Crystals that contain boron: density, mean nearest-neighbour distance and band gap

For 12 crystals that contain boron, we calculate the density, mean nearest-neighbour distance and band gap with vdW-DF, running the calculations in SIESTA, and collect the results in the table below. The mean atomic mass does not come from the calculations. It follows directly from the chemical formula.

```
crystal,density (g/cm³),mean nearest-neighbour distance (Å),mean atomic mass (u),band gap (eV)
RuB2 (Pmmn),7.23,1.9570,40.9,0.000
ScBN2 (Pmma),3.28,1.6254,20.9,0.641
B2PN (P-6m2),2.01,1.7097,16.7,0.652
AlBN2 (P-3m1),2.12,1.6729,16.5,2.081
NaBS2 (R3m),2.13,2.0929,24.5,0.452
AlBN2 (P3m1),3.20,1.6636,16.5,4.573
LiBS2 (R3m),2.11,2.0084,20.5,0.934
BN (P-6m2),2.17,1.4626,12.4,4.410
AlBN2 (Amm2),2.37,1.5690,16.5,2.974
AlB5N6 (Amm2),2.19,1.4903,13.8,2.709
AlB3N4 (P-43m),3.31,1.6594,14.4,3.997
AlBN2 (Cmm2),2.21,1.5548,16.5,2.601
```

Where the mean atomic mass is higher, the band gap tends to be smaller. With a mean atomic mass of 16.5 u, AlBN2 (P3m1) outranks AlB5N6 at 13.8 u. Its band gap, however, comes out larger: 4.573 eV for AlBN2 (P3m1) against 2.709 eV for AlB5N6. Compare B2PN and AlBN2 (Cmm2): almost equal in mean atomic mass (16.7 u and 16.5 u), they part ways in band gap (0.652 eV and 2.601 eV). Among the crystals, 9 contain nitrogen. Their mean band gap is 2.738 eV, against 0.462 eV for all the others.